**Crystals of two elements, calculated maximum zone-centre phonon frequency without LO shift, transverse speed of sound and elastic constant C11**

The table lists the maximum zone-centre phonon frequency without LO shift, transverse speed of sound and elastic constant C11 of 15 crystals of two elements, calculated with PET-OMAD-S in UPET 0.3.1.

| crystal | structure | max. phonon at Γ, no LO shift (cm⁻¹) | transverse speed of sound (km/s) | C11 (GPa) |
|---|---|---|---|---|
| YPb3 | Cu3Au type | 117.6 | 0.91 | 55.04 |
| LiZn | Fd-3m | 410.7 | 2.53 | 63.04 |
| HgS | P6_3mc | 285.8 | 1.32 | 77.68 |
| Li3Al2 | R-3m | 381.1 | 4.52 | 103.61 |
| TiZn3 | Cu3Au type | 252.2 | 2.63 | 126.34 |
| YRh | CsCl type | 148.1 | 1.95 | 142.44 |
| Ta3Al5 | P4/mmm | 323.4 | 2.91 | 192.80 |
| CaPd5 | P6/mmm | 282.6 | 2.57 | 201.35 |
| CdPt2 | cubic Laves | 264.2 | 1.70 | 219.59 |
| Ti3Hg | Pm-3n | 294.2 | 2.93 | 237.97 |
| NbNi3 | I4/mmm | 240.4 | 3.24 | 305.62 |
| V2Mo | cubic Laves | 444.0 | 2.91 | 311.42 |
| ZrN | NiAs type | 629.9 | 3.99 | 368.75 |
| RhRu | P-3m1 | 264.8 | 3.56 | 545.78 |
| NbN | I4_1md | 530.7 | 4.71 | 582.43 |

The highest transverse speed of sound belongs to NbN (4.71 km/s), the lowest transverse speed of sound to YPb3 (0.91 km/s). A higher transverse speed of sound tends to go with a higher elastic constant C11. The tendency fails for Li3Al2 compared with V2Mo: transverse speed of sound 4.52 km/s against 2.91 km/s, yet elastic constant C11 103.61 GPa against 311.42 GPa, so its elastic constant C11 is lower despite its higher transverse speed of sound.